**Calculated density and lattice parameter a of crystals of space group P422 that contain tellurium**

For 7 crystals of space group P422 that contain tellurium we ran PBE calculations in GPAW. The table shows the resulting density and lattice parameter a.

```
crystal  density (g/cm³)  a (Å)
TiWTe8              7.03   6.55
TaVTe8              7.02   6.55
ZrMoTe8             6.62   6.57
ZrWTe8              7.07   6.59
HfWTe8              7.55   6.59
TaNbTe8             7.12   6.61
TaWTe8              7.65   6.62
```

On the whole, a higher density goes with a larger lattice parameter a in this table. Expect some exceptions. Not every pair follows this. For TiWTe8 the density is 7.03 g/cm³ and the lattice parameter a is 6.55 Å. For ZrMoTe8 they are 6.62 g/cm³ and 6.57 Å. So the higher density here comes with the smaller lattice parameter a.